# Fluorine interstitials: maximum shift of a host atom and defect formation energy

This section collects maximum shift of a host atom and defect formation energy for 7 fluorine interstitials. All values are my own SevenNet-l3i5 results from SevenNet 0.13.0.

```
crystal	crystal structure	defect	max. shift of a host atom (Å)	defect formation energy (eV)
ZnF2	P4_2/mnm	F interstitial, cell of 25 atoms	1.04	4.766
Si2GeN4	Imma	F interstitial, cell of 29 atoms	0.12	0.288
ZnIn2O4	spinel	F interstitial, cell of 29 atoms	0.13	0.248
Si3Ge2	R-3m	F interstitial, cell of 31 atoms	0.64	-1.237
Al2GaIn3N6	P3m1	F interstitial, cell of 37 atoms	1.16	-1.655
Cu2O	Pn-3m	F interstitial, cell of 25 atoms	0.43	-1.744
PbTe	rock salt	F interstitial, cell of 33 atoms	0.27	-2.508
```

In this set, knowing the defect formation energy of a crystal tells little about its maximum shift of a host atom. The defect formation energy is highest for the F interstitial in ZnF2 and lowest for the F interstitial in PbTe. The defects are neutral, and their energies are for atoms exchanged with the pure elements.